**A table of mean nearest-neighbour distance and density for crystals that contain hafnium**

This table gives calculated values of mean nearest-neighbour distance and density for 16 crystals that contain hafnium. The calculations were done with PET-OMAD-S+D3(BJ) in UPET 0.3.1. The mean atomic mass is included for comparison. It follows from the formula rather than from the calculations.

| crystal | mean nearest-neighbour distance (Å) | density (g/cm³) | mean atomic mass (u) |
|---|---|---|---|
| Zr3HfO8 (Cmmm) | 2.0754 | 6.448 | 48.35 |
| ZrHf2TiO8 (Pmm2) | 1.9862 | 8.254 | 52.01 |
| HfTiSi2O8 (Pmmm) | 1.8420 | 5.928 | 34.21 |
| HfSe2 (Pa-3) | 2.6462 | 8.283 | 112.14 |
| SrHfO3 (cubic perovskite) | 2.2059 | 7.713 | 62.82 |
| HfTiO4 (P2_12_12) | 1.9381 | 7.362 | 48.39 |
| ZrHfGe2O8 (Pmmm) | 1.9546 | 6.839 | 45.25 |
| HfSnC2 (Cm) | 2.1541 | 8.652 | 80.31 |
| Sr2HfTiO6 (Amm2) | 2.0589 | 6.524 | 49.76 |
| SrHfSb2Te2 (P4mm) | 3.0024 | 8.094 | 127.47 |
| Ba2ZrHfO6 (Fm-3m) | 2.2378 | 7.479 | 64.04 |
| ZrHfO4 (Pmmn) | 2.0595 | 8.582 | 55.62 |
| BaSrHf2O6 (Fm-3m) | 2.2209 | 8.154 | 67.79 |
| HfSnO4 (P2_1/m) | 2.0316 | 8.857 | 60.20 |
| ZrHf2TiO8 (Amm2) | 1.9919 | 8.268 | 52.01 |
| HfTiO4 (F-43m) | 1.8205 | 3.025 | 48.39 |

The largest mean nearest-neighbour distance in this table is that of SrHfSb2Te2, 3.0024 Å, while the smallest is that of HfTiO4 (F-43m), 1.8205 Å. In most cases, a crystal whose mean atomic mass is higher also has a larger mean nearest-neighbour distance. Not every pair follows this. The mean nearest-neighbour distance of ZrHf2TiO8 (Pmm2) (1.9862 Å) is smaller than that of Zr3HfO8 (2.0754 Å), even though ZrHf2TiO8 (Pmm2) has a higher mean atomic mass, 52.01 u against 48.35 u.